Table of lattice parameter a, Young's modulus, Poisson's ratio and transverse speed of sound for crystals of space group P-43m

Listed here are 7 crystals of space group P-43m with their lattice parameter a, Young's modulus, Poisson's ratio and transverse speed of sound. These are calculated values, obtained with r2SCAN+D3(BJ) in VASP, not measurements.

<table>
<tr><th>crystal</th><th>a (Å)</th><th>Young's modulus (GPa)</th><th>Poisson's ratio</th><th>transverse speed of sound (km/s)</th></tr>
<tr><td>Ga3AlN4</td><td>4.4585</td><td>292</td><td>0.27</td><td>4.593</td></tr>
<tr><td>Al4PN3</td><td>4.6343</td><td>242</td><td>0.26</td><td>5.641</td></tr>
<tr><td>AlIn3N4</td><td>4.8222</td><td>178</td><td>0.31</td><td>3.270</td></tr>
<tr><td>Al4As3P</td><td>5.5999</td><td>119</td><td>0.26</td><td>3.700</td></tr>
<tr><td>Al4SbAs3</td><td>5.7786</td><td>105</td><td>0.26</td><td>3.258</td></tr>
<tr><td>Al4Sb3P</td><td>5.9731</td><td>92</td><td>0.26</td><td>3.044</td></tr>
<tr><td>Al4Sb3As</td><td>6.0276</td><td>89</td><td>0.26</td><td>2.906</td></tr>
</table>

The ordering by the lattice parameter a is the exact reverse of the ordering by the Young's modulus in this table. Among these crystals the Young's modulus is highest for Ga3AlN4 and lowest for Al4Sb3As, with values of 292 GPa and 89 GPa.